Calculated minimum direct gap and effective electron mass of crystals that contain rubidium

LDA calculations performed in FLEUR MaX-R8.1 provide the minimum direct gap and effective electron mass of the 7 crystals that contain rubidium collected here. Prior to these calculations, all structures were relaxed with PBEsol.

| crystal | minimum direct gap (eV) | electron mass (mₑ) |
|---|---|---|
| Rb2O (antifluorite) | 2.092 | 0.328 |
| CsRbH2 (P4/mmm) | 2.634 | 0.452 |
| Cs3RbF4 (Im-3m) | 5.936 | 0.403 |
| Cs3RbBr4 (Im-3m) | 3.976 | 0.316 |
| Rb2Se (antifluorite) | 1.982 | 0.293 |
| Rb2Te (antifluorite) | 1.962 | 0.279 |
| Cs3RbCl4 (Im-3m) | 4.734 | 0.371 |

No crystal in the table exceeds the minimum direct gap of Cs3RbF4 (5.936 eV), and none falls below that of Rb2Te (1.962 eV). Minimum direct gap and effective electron mass are positively correlated in this set: crystals whose minimum direct gap is larger mostly have a larger effective electron mass.

The trend does not hold for Cs3RbCl4 and CsRbH2. Although the minimum direct gap of Cs3RbCl4, 4.734 eV, is larger than that of CsRbH2, 2.634 eV, the effective electron mass of Cs3RbCl4 (0.371 mₑ) is smaller than that of CsRbH2 (0.452 mₑ). Averaged over the 4 crystals that contain caesium, the minimum direct gap is 4.320 eV. For the remaining crystals the mean is 2.012 eV. The minimum direct gap decreases steadily along the series Cs3RbF4 5.936 eV, Cs3RbCl4 4.734 eV, Cs3RbBr4 3.976 eV, which descends one group of the periodic table.